Computed mean nearest-neighbour distance and transverse speed of sound for a set of crystals of space group Imm2

For each of 14 crystals of space group Imm2, we calculated the mean nearest-neighbour distance and transverse speed of sound with PET-MAD-S 1.6+D3(BJ), using UPET 0.3.1, and the results are collected in the table below.

```
crystal	mean nearest-neighbour distance (Å)	transverse speed of sound (km/s)
Al4GaAs5	2.45	3.1
Mg4HgTe5	2.78	1.6
Ta2Nb4AsP5	2.53	3.5
Al5As3P2	2.39	3.7
Cs3Rb2Ca2As3	3.41	1.8
TaNbP2	2.52	3.4
Al3SbAsP	2.46	3.2
In5As3P2	2.57	2.2
Be2HgTe2Se	2.43	2.2
YScInN3	2.29	4.2
TaNbN2	2.21	4.4
Zn5Hg2Te6Se	2.61	1.8
In3AsP2	2.56	2.3
GaIn4As5	2.56	2.2
```

Of all the crystals in the table, Cs3Rb2Ca2As3 has the largest mean nearest-neighbour distance, at 3.41 Å, and TaNbN2 the smallest mean nearest-neighbour distance, at 2.21 Å. The transverse speed of sound runs against the mean nearest-neighbour distance here. In most pairs of crystals, the one with the larger mean nearest-neighbour distance has the lower transverse speed of sound. Not every pair follows this pattern. Compare Ta2Nb4AsP5 and Be2HgTe2Se: Ta2Nb4AsP5 has the larger mean nearest-neighbour distance, 2.53 Å to 2.43 Å, and still its transverse speed of sound, 3.5 km/s, is higher than the 2.2 km/s of Be2HgTe2Se. A similar mean nearest-neighbour distance does not guarantee a similar transverse speed of sound. Ta2Nb4AsP5 has 2.53 Å and In5As3P2 has 2.57 Å, yet their transverse speed of sound values are 3.5 km/s and 2.2 km/s.